A table of density of states near the Fermi level and maximum atomic spin moment for crystals that contain cobalt

This table brings together 14 crystals that contain cobalt and their density of states near the Fermi level and maximum atomic spin moment. The numbers come from LDA calculations run in FLEUR MaX-R8.1. The crystal structures had been relaxed beforehand with PBEsol.

| crystal | structure | DOS within 0.2 eV of the Fermi level (states/eV per atom) | max. spin moment of an atom (μB) |
|---|---|---|---|
| CoCu3 | Imm2 | 0.74 | 1.215 |
| Nb3Co3SiGe2 | P-62m | 0.93 | 0.194 |
| Fe5Co3Pd2 | P4/mmm | 0.94 | 2.818 |
| Fe2CoIr | Cmmm | 1.00 | 2.526 |
| MnFeCoPd | Pmmm | 1.05 | 3.293 |
| CoAg | CsCl type | 1.13 | 1.570 |
| Co5Ni | P2/m | 1.15 | 1.616 |
| MnCoCu3Pd3 | P-4m2 | 1.15 | 3.725 |
| Co3PdB2 | Fmm2 | 1.20 | 0.772 |
| Co3Ni2Pt3 | Pmm2 | 1.26 | 1.712 |
| Fe5Co2Ni3 | P4/mmm | 1.27 | 2.435 |
| CrCoGe | P6_3/mmc | 1.30 | 1.249 |
| Co3Ni3Pt2 | P-4m2 | 1.32 | 1.685 |
| Co3Rh | P-6m2 | 1.35 | 1.638 |

In this table, the density of states near the Fermi level and the maximum atomic spin moment show no clear relation to each other. On average, the density of states near the Fermi level is 1.25 states/eV per atom for the 4 crystals that contain nickel and 1.08 states/eV per atom for the rest. Keep in mind that these calculations say nothing about whether every crystal here can be made, and some are known only on paper.